Listed below are 6 films that contain rhodium with their work function and density of states near the Fermi level, each worked out in SIESTA with revPBE. The crystal structures had been relaxed beforehand with PBEsol.

```
crystal,crystal structure,film,work function (eV),DOS within 0.2 eV of the Fermi level (states/eV per atom)
RhTe2(100),Pnnm,10.8 Å,4.37,0.807
Al4CuRh(100),I422,6.0 Å,4.05,0.629
Rh3Si2(0001),P-3m1,5.0 Å,4.18,0.554
RhPbBi(010),Ima2,6.7 Å,3.50,0.416
Rh2Sn(010),Pnma,6.3 Å,4.26,1.028
TiAlCoRh(110),P4mm,4.2 Å,4.15,0.724
```

Looking down the density of states near the Fermi level column, the largest value belongs to Rh2Sn(010) (1.028 states/eV per atom) and the smallest to RhPbBi(010) (0.416 states/eV per atom). A larger work function mostly goes with a higher density of states near the Fermi level here, although the trend is not strict. RhTe2(100) goes against this: its work function is larger than that of Rh2Sn(010) (4.37 eV against 4.26 eV), yet its density of states near the Fermi level is lower (0.807 states/eV per atom against 1.028 states/eV per atom).